**Results for crystals that contain germanium, band gaps**

Below are 12 crystals that contain germanium with their band gaps. The values were calculated with SCAN, using VASP. The geometries come from a prior relaxation with r2SCAN. The mean atomic masses are taken from the formulas and were not calculated.

| crystal | structure | mean atomic mass (u) | band gap (eV) |
|---|---|---|---|
| SiGeO4 | Ima2 | 27 | 4.89 |
| GeO2 | P3_221 | 35 | 3.95 |
| SiGeO4 | Cmmm | 27 | 3.85 |
| SiGe6O8 | F-43m | 39 | 2.79 |
| TiGeO4 | P-4m2 | 31 | 2.62 |
| SiGe | Ama2 | 50 | 0.65 |
| Ru4SiGe3 | R3 | 81 | 0.21 |
| NiRuGe4 | R-3m | 75 | 0.00 |
| VPt4Ge | P-6m2 | 151 | 0.00 |
| AlCo2SiGe | P3m1 | 49 | 0.00 |
| SrAuPdGe2 | I-4m2 | 107 | 0.00 |
| Ge3SeS2 | P-3m1 | 60 | 0.00 |

There is a tendency for the mean atomic mass to be lower in crystals whose band gap is larger. Compare Ru4SiGe3 with AlCo2SiGe: band gap 0.21 eV against 0.00 eV, mean atomic mass 81 u against 49 u. The band gap of Ru4SiGe3 is larger, and still its mean atomic mass is higher. The 5 crystals that contain oxygen have a mean band gap of 3.62 eV. For the others the mean is 0.12 eV.